**Computed density and mean nearest-neighbour distance of crystals that contain hafnium**

For 9 crystals that contain hafnium, the density and mean nearest-neighbour distance were computed with UPET 0.3.1 using PET-OMAD-S. The values are collected in the table below. Strictly speaking, the mean atomic mass is not an outcome of the calculations but a consequence of the composition given by the formula.

\begin{tabular}{lrrr}
\hline
crystal & mean atomic mass (u) & density (g/cm³) & mean nearest-neighbour distance (Å) \\
\hline
HfCu (Cm) & 121 & 12.239 & 2.60 \\
HfTa3C2 (C2/m) & 124 & 14.638 & 2.19 \\
ZrHf3N4 (Cmmm) & 85 & 12.354 & 2.24 \\
SrHfO3 (P4mm) & 63 & 7.568 & 2.17 \\
Hf4Ti2C3N3 (Pm) & 74 & 11.037 & 2.20 \\
Hf7V (P-6m2) & 163 & 13.053 & 2.97 \\
HfAlTlP2 (P-4m2) & 94 & 6.442 & 2.61 \\
Zr2HfTaO8 (P-4m2) & 56 & 8.592 & 2.06 \\
Zr3HfSi4 (Pm) & 71 & 6.836 & 2.58 \\
\hline
\end{tabular}

The table shows a general tendency for the mean nearest-neighbour distance to rise with the mean atomic mass, even if individual crystals depart from it. A comparison of HfTa3C2 with Zr3HfSi4 runs the other way. With 124 u against 71 u, the mean atomic mass of HfTa3C2 is higher, while its mean nearest-neighbour distance, 2.19 Å against 2.58 Å, is smaller. The largest mean nearest-neighbour distance in the table, 2.97 Å, belongs to Hf7V, whereas Zr2HfTaO8 has the smallest, 2.06 Å.